In the table, 9 crystals of space group I-4 are given with their band gaps, which were obtained from PBEsol calculations in CP2K. No calculation is needed for the mean atomic mass, which is given by the formula.

```
crystal     mean atomic mass (u)  band gap (eV)
Au2SnPbTe4                153.78          0.000
AlGa4Bi5                  135.08          0.000
AlInCu2Te4                 97.41          0.315
TlGe2SbN4                  65.93          0.000
Ga4As2PN                   59.21          0.362
BaSrZrTiO6                 46.00          2.473
YV2InO8                    36.13          1.933
YV2GaO8                    32.38          1.771
YV2AlO8                    28.81          2.051
```

No steady trend in band gap is found down the group in the series YV2AlO8 2.051 eV, YV2GaO8 1.771 eV, YV2InO8 1.933 eV. When the crystals are compared by mean atomic mass, those with the higher values are mostly found to have a smaller band gap. This does not hold for every pair. BaSrZrTiO6 has a higher mean atomic mass than YV2GaO8 (46.00 u against 32.38 u), but a larger band gap (2.473 eV against 1.771 eV). Averaged over the 4 crystals that contain oxygen, the band gap is 2.057 eV. For the remaining crystals, the average is 0.135 eV.